Crystals of space group P4/nmm that contain tin: lattice parameter a and formation energy

This table holds lattice parameter a and formation energy for 7 crystals of space group P4/nmm that contain tin. The calculations used PET-MAD-S 1.6 as implemented in UPET.

<table>
<tr><th>crystal</th><th>a (Å)</th><th>formation energy (eV/atom)</th></tr>
<tr><td>NaSiSn</td><td>4.7755</td><td>0.116</td></tr>
<tr><td>LaCu2Sn2</td><td>4.4944</td><td>-0.489</td></tr>
<tr><td>YPt2SnP</td><td>4.4722</td><td>-0.899</td></tr>
<tr><td>ThCu2Sn2</td><td>4.4178</td><td>-0.362</td></tr>
<tr><td>SrSnP</td><td>4.3745</td><td>-0.876</td></tr>
<tr><td>Sn2SeS</td><td>4.2068</td><td>-0.428</td></tr>
<tr><td>SrSnN2</td><td>3.9880</td><td>-0.460</td></tr>
</table>

Across the table, the lattice parameter a ranges from 3.9880 Å for SrSnN2 to 4.7755 Å for NaSiSn. We see no clear link between the formation energy and the lattice parameter a here.